## Calculated electron affinity, energy above the bulk and minimum direct gap for sheets that contain germanium

For 7 sheets that contain germanium, the electron affinity, energy above the bulk and minimum direct gap were computed at the LDA level in CP2K 2026.2 and are listed here.

| crystal | form | electron affinity (eV) | energy above the bulk (J/m²) | minimum direct gap (eV) |
|---|---|---|---|---|
| Ge3Sb2O9 | single layer | 2.267 | 0.8 | 4.2 |
| GeAsSe | 2 layers | 3.857 | 0.3 | 1.8 |
| GaGeTe | single layer | 4.081 | 0.2 | 1.1 |
| Ge2Sb2Se5 | single layer | 4.706 | 0.3 | 0.6 |
| GeSn3Se8 | single layer | 5.592 | 0.2 | 0.5 |
| GeC | 5 layers | 4.418 | 0.2 | 0.4 |
| GeSnSe2S2 | single layer | 5.684 | 0.2 | 0.4 |

The minimum direct gap and the electron affinity mostly moved in opposite directions: where the minimum direct gap was larger, the electron affinity was usually smaller. The trend did not hold for GeSn3Se8 and GeC: GeSn3Se8 had the larger minimum direct gap (0.5 eV, against 0.4 eV for GeC), but its electron affinity, 5.592 eV, was larger than that of GeC, 4.418 eV.